The following table lists 8 crystals of space group I-4 together with their shear modulus and bulk modulus, values that were obtained from LDA calculations carried out in CP2K.

```
crystal      shear modulus (GPa)  bulk modulus (GPa)
BSbO4                         21               40.45
ZnCdSn2Sb4                    24               48.34
CuAgHgSiTe4                   20               56.24
BAsO4                         42               56.93
GaNO4                         24               60.62
BPO4                          62               61.99
AlGa4As5                      45               73.75
Si4GeSnC2                     91              128.42
```

Looking across the table, the shear modulus is mostly higher where the bulk modulus is higher, even if this does not hold for every pair of crystals. CuAgHgSiTe4 runs against this tendency: its bulk modulus of 56.24 GPa is higher than that of BSbO4 (40.45 GPa), yet its shear modulus, 20 GPa, is lower than the 21 GPa found for BSbO4. Each step down the group in the series BPO4 62 GPa, BAsO4 42 GPa, BSbO4 21 GPa brings a decrease in the shear modulus.

These results say nothing about whether each crystal can be made in practice, and some of the structures considered are purely hypothetical.